Here are calculated lattice parameter a and phonon-limited electron mobility at 300 K for 7 crystals of space group R-3m. The calculations were done with PBEsol in Quantum ESPRESSO. The mobility also draws on other calculations: HSE06 bands from VASP, and GGA electron–phonon couplings from Quantum ESPRESSO.

```
crystal  a (Å)  electron mobility at 300 K (cm²/(V s))
RbBiS2    4.12                                      67
KBiS2     4.09                                      68
NaSbSe2   4.09                                     184
NaYSe2    4.09                                      38
NaBiS2    4.01                                      73
NaSbN2    3.18                                     610
GaAgO2    2.99                                     246
```

As a rule, the larger the lattice parameter a, the lower the phonon-limited electron mobility at 300 K, although the trend is not strict. RbBiS2 does not fit the trend. Compared with NaYSe2, its lattice parameter a is larger (4.12 Å against 4.09 Å), while its phonon-limited electron mobility at 300 K is higher (67 cm²/(V s) against 38 cm²/(V s)). I find a steady drop in phonon-limited electron mobility at 300 K along NaBiS2 73 cm²/(V s), KBiS2 68 cm²/(V s), RbBiS2 67 cm²/(V s), as one element moves down its group. The highest phonon-limited electron mobility at 300 K in the table belongs to NaSbN2 (610 cm²/(V s)), the lowest to NaYSe2 (38 cm²/(V s)). The 3 crystals that contain sulfur have a mean phonon-limited electron mobility at 300 K of 69 cm²/(V s). The others average 270 cm²/(V s).